**Calculated work function, mean nearest-neighbour distance and surface energy of films that contain aluminium**

We calculated the work function, mean nearest-neighbour distance and surface energy of 9 films that contain aluminium. The calculations used PBEsol and were run in VASP.

```json
[
  {"crystal": "Al4Cu(110)", "crystal structure": "I4/mmm", "film": "6.0 Å", "work function (eV)": 4.5, "mean nearest-neighbour distance (Å)": 2.66, "surface energy (J/m²)": 1.2},
  {"crystal": "Al3CoNi(010)", "crystal structure": "Imm2", "film": "3.6 Å", "work function (eV)": 4.4, "mean nearest-neighbour distance (Å)": 2.37, "surface energy (J/m²)": 1.9},
  {"crystal": "SrAl2Si2(10-11)", "crystal structure": "P-3m1", "film": "13.0 Å", "work function (eV)": 3.6, "mean nearest-neighbour distance (Å)": 2.60, "surface energy (J/m²)": 0.7},
  {"crystal": "Al2GaSb2As(010)", "crystal structure": "Imm2", "film": "6.4 Å", "work function (eV)": 4.9, "mean nearest-neighbour distance (Å)": 2.55, "surface energy (J/m²)": 0.7},
  {"crystal": "Al2Pd(311)", "crystal structure": "antifluorite", "film": "8.9 Å", "work function (eV)": 4.4, "mean nearest-neighbour distance (Å)": 2.49, "surface energy (J/m²)": 1.7},
  {"crystal": "GaAlN2(11-20)", "crystal structure": "R-3m", "film": "5.8 Å", "work function (eV)": 4.7, "mean nearest-neighbour distance (Å)": 1.93, "surface energy (J/m²)": 2.5},
  {"crystal": "Al4Ni(110)", "crystal structure": "I4/m", "film": "13.0 Å", "work function (eV)": 4.5, "mean nearest-neighbour distance (Å)": 2.49, "surface energy (J/m²)": 0.8},
  {"crystal": "Al2NiCu(100)", "crystal structure": "Imm2", "film": "6.9 Å", "work function (eV)": 4.4, "mean nearest-neighbour distance (Å)": 2.42, "surface energy (J/m²)": 1.6},
  {"crystal": "Al2Au(111)", "crystal structure": "antifluorite", "film": "10.4 Å", "work function (eV)": 4.3, "mean nearest-neighbour distance (Å)": 2.58, "surface energy (J/m²)": 1.2}
]
```

The surface energy and the mean nearest-neighbour distance tend to move in opposite directions. A higher surface energy usually comes with a smaller mean nearest-neighbour distance. An exception to the trend: Al4Cu(110) has a higher surface energy than Al2GaSb2As(010) (1.2 J/m² against 0.7 J/m²), but a larger mean nearest-neighbour distance (2.66 Å against 2.55 Å).